# Formation energy and band gap of crystals that contain yttrium

The table covers 9 crystals that contain yttrium. Its columns give the formation energy and band gap, as calculated with PBEsol in GPAW 26.7.0. The mean atomic mass depends only on the formula. The calculations do not affect it.

```
crystal        structure  formation energy (eV/atom)  mean atomic mass (u)  band gap (eV)
LuYAu6              R-3m                     -0.6696                180.71           0.00
YNiSb       half-Heusler                     -0.9605                 89.79           0.31
YTlCdN2             Pmm2                     -0.1066                 86.74           0.00
LiYZn4Ge4           P4mm                     -0.2307                 64.79           0.00
YTlSn2O6           I-42m                     -1.9088                 62.67           0.00
CsYSn2O6           I-42m                     -2.0250                 55.52           0.98
Y4Zr3HfO14          R-3m                     -3.5823                 46.90           2.80
LaYSc2O6          Pmn2_1                     -3.6191                 41.37           4.19
YSc3InN5              Cm                     -1.5411                 40.86           0.69
```

Most crystals with a larger band gap show a lower formation energy. YNiSb goes against this tendency when set beside YTlSn2O6. Its band gap is larger (0.31 eV against 0.00 eV). Its formation energy is higher (-0.9605 eV/atom against -1.9088 eV/atom).